**Crystals of space group Fm-3m: density, band gap and volume per atom**

The density, band gap and volume per atom given here for 6 crystals of space group Fm-3m are computed values. They come from PBEsol calculations carried out with GPAW 26.7.0. Unlike the other columns, the mean atomic mass is not computed. It is fixed by the composition.

| crystal | density (g/cm³) | mean atomic mass (u) | band gap (eV) | volume per atom (Å³) |
|---|---|---|---|---|
| CuPb2TeO6 | 9.29 | 70.15 | 0.0 | 12.537 |
| FeCu7 | 9.02 | 62.58 | 0.0 | 11.519 |
| Rb2HgBiF6 | 5.41 | 69.45 | 0.0 | 21.333 |
| KNa2VF6 | 2.53 | 25.00 | 0.0 | 16.398 |
| BiSb3 | 8.84 | 143.56 | 0.0 | 26.980 |
| Mg2NbAlO6 | 4.06 | 26.45 | 1.7 | 10.825 |

Of all crystals listed, BiSb3 has the largest volume per atom (26.980 Å³). Mg2NbAlO6 has the smallest volume per atom (10.825 Å³). There is an inverse tendency between band gap and volume per atom. Crystals with a larger band gap mostly show a smaller volume per atom.